# Computed values: density of states near the Fermi level, degree of spin polarisation near the Fermi level and maximum atomic spin moment of crystals that contain niobium

This table holds calculated density of states near the Fermi level, degree of spin polarisation near the Fermi level and maximum atomic spin moment for 6 crystals that contain niobium. The method was MS2, run in VASP. The crystal structures were relaxed beforehand with PBE. The mean atomic mass is not a calculated result. It follows from the formula.

| crystal | structure | DOS within 0.2 eV of the Fermi level (states/eV per atom) | degree of spin polarisation (%) | max. spin moment of an atom (μB) | mean atomic mass (u) |
|---|---|---|---|---|---|
| TiNbPb2O6 | P4/mmm | 0.248 | 26.0 | 0.390 | 65.1 |
| ZrTiNbO6 | P3m1 | 0.438 | 100.0 | 0.622 | 36.4 |
| NbCrN2 | P3m1 | 0.510 | 6.9 | 1.913 | 43.2 |
| Nb2Ni3Ag | R-3m | 0.885 | 27.1 | 0.603 | 78.3 |
| NbV2Zn | Ama2 | 0.965 | 9.8 | 0.964 | 65.0 |
| Nb2Co3Ag | R-3m | 1.018 | 12.9 | 1.533 | 78.4 |

The degree of spin polarisation near the Fermi level is highest for ZrTiNbO6 and lowest for NbCrN2. The values are 100.0 % and 6.9 %. Crystals with a higher degree of spin polarisation near the Fermi level mostly have a smaller maximum atomic spin moment. Check ZrTiNbO6 and TiNbPb2O6 for yourself. ZrTiNbO6 has the higher degree of spin polarisation near the Fermi level (100.0 %, against 26.0 % for TiNbPb2O6), yet its maximum atomic spin moment (0.622 μB) is larger than that of TiNbPb2O6 (0.390 μB).